The table lists the maximum atomic spin moment and degree of spin polarisation near the Fermi level of 19 crystals that contain molybdenum, as calculated with PBE in GPAW 26.7.0.

```
crystal,structure,max. spin moment of an atom (μB),degree of spin polarisation (%)
MnMoSi2,P2_1,1.7,1
LaMnTlMoO6,F-43m,3.5,3
TiAl4Mo,F222,0.4,4
Ti3CoRuMo,P4mm,0.6,5
FeMoBiP,Pm,1.3,7
Fe3Mo3GeSn,Pm,2.2,8
IrMoTe2Se2,P2/m,0.9,10
Fe3Mo3Sn2,P-6m2,2.3,10
TaCo6Mo,P4/mmm,0.2,10
TaCo4Mo,F-43m,0.4,10
Ti3Mo,Fm-3m,0.7,12
AlCu2Mo,F-43m,1.1,14
TiAl4Co2Mo,Pmm2,1.1,15
Ca2FeMoBi4,P-4m2,2.4,18
Co2MoGe,Heusler,1.1,20
Ba2VMoO6,P4/mmm,1.1,24
CrMoSe6,Fm-3m,1.9,24
FeMoPbP,Pm,1.1,31
FeMoAs2,Pmn2_1,1.9,56
```

When the degree of spin polarisation near the Fermi level and the maximum atomic spin moment are compared across the table, no consistent relation is found.